# Calculated outward shift of the neighbours and maximum shift of a host atom for point defects in crystals that contain oxygen

This entry gives outward shift of the neighbours and maximum shift of a host atom for 8 point defects in crystals that contain oxygen. The values come from PBE calculations in VASP.

```
crystal,crystal structure,defect,mean outward shift of neighbours (Å),max. shift of a host atom (Å)
TeO2,P4_32_12,"O vacancy, cell of 23 atoms",-0.22,0.230
Mg2Zn3O5,R3m,"O vacancy (site 5 of 5), cell of 29 atoms",-0.06,0.282
SiGeO4,Pc,"Si-on-Ge antisite, cell of 24 atoms",-0.13,0.163
PbSb2O6,P-31m,"Pb-on-Sb antisite, cell of 27 atoms",0.16,0.166
TaNbO5,Pmm2,"Nb-on-Ta antisite, cell of 28 atoms",0.00,0.035
Sr2HfTiO6,I4/m,"Sr-on-Ti antisite, cell of 40 atoms",0.23,0.690
BaTiO3,C222_1,"Ti-on-Ba antisite (site 1 of 2), cell of 30 atoms",-0.08,1.110
Sr2TiRuO6,I4/m,"Ti-on-Sr antisite, cell of 30 atoms",-0.10,1.345
```

The outward shift of the neighbours does not follow the maximum shift of a host atom in any clear way in these data. Compare the Si-on-Ge antisite in SiGeO4 with the Pb-on-Sb antisite in PbSb2O6. Maximum shift of a host atom: 0.163 Å and 0.166 Å, nearly the same. Outward shift of the neighbours: -0.13 Å and 0.16 Å, clearly different.